Table of density, volume per atom and band gap for crystals that contain oxygen

For 14 crystals that contain oxygen I computed the density, volume per atom and band gap with LDA. The calculations were carried out in VASP, and the table summarizes the results. Unlike the other columns, the mean atomic mass is not a result of the calculations but is fixed by the formula.

```
crystal             density (g/cm³)  volume per atom (Å³)  mean atomic mass (u)  band gap (eV)
BaHf2PbO6 (I4mm)               9.56                13.852                 79.75          3.422
AlRuBi2O6 (I4/m)               9.60                11.101                 64.20          0.000
BaZr2PbO6 (Amm2)               7.24                14.288                 62.30          3.400
La3YO6 (Pm)                    6.70                14.907                 60.16          3.693
CaLa2HfO6 (P2_1/c)             7.12                13.820                 59.24          4.381
LiTa2AgO6 (R3)                 8.56                11.104                 57.27          2.075
VIrO4 (Cmmm)                   8.53                 9.962                 51.19          0.000
Sr2RuSnO6 (P4/mmm)             6.61                12.337                 49.10          0.000
LaLuAl2O6 (I-42m)              7.64                10.083                 46.38          3.743
ZrHfTi2O8 (Pm)                 3.73                18.318                 41.12          3.326
SrZrFe2O6 (P4/mmm)             6.51                 9.862                 38.65          0.000
TiZnO3 (R-3)                   5.37                 9.968                 32.25          2.968
TiVO3 (R3c)                    5.09                 9.572                 29.36          0.000
KNO3 (Pmmn)                    2.75                12.211                 20.22          2.929
```

On the whole, the density rises with the mean atomic mass: where the mean atomic mass is higher, the density is mostly higher too. This does not hold for BaZr2PbO6 and LiTa2AgO6. Although BaZr2PbO6 has the higher mean atomic mass (62.30 u against 57.27 u), its density (7.24 g/cm³) is lower than that of LiTa2AgO6 (8.56 g/cm³). The lower density of BaZr2PbO6 compared with LiTa2AgO6, despite its heavier atoms, follows from its volume per atom: 14.288 Å³ for BaZr2PbO6 against 11.104 Å³ for LiTa2AgO6. I also find the opposite behaviour for La3YO6 and VIrO4, where the higher mean atomic mass belongs to La3YO6 (60.16 u, compared with 51.19 u for VIrO4) but the density of La3YO6, 6.70 g/cm³, is lower than the 8.53 g/cm³ obtained for VIrO4. Despite its heavier atoms, La3YO6 has the lower density, because its atoms take up more room than those of VIrO4 (14.907 Å³ against 9.962 Å³ per atom). At 9.60 g/cm³, the density of AlRuBi2O6 is the highest in the table. The lowest density, 2.75 g/cm³, belongs to KNO3. As is typical for LDA, the calculated volumes are likely to be slightly too small and the densities slightly too large.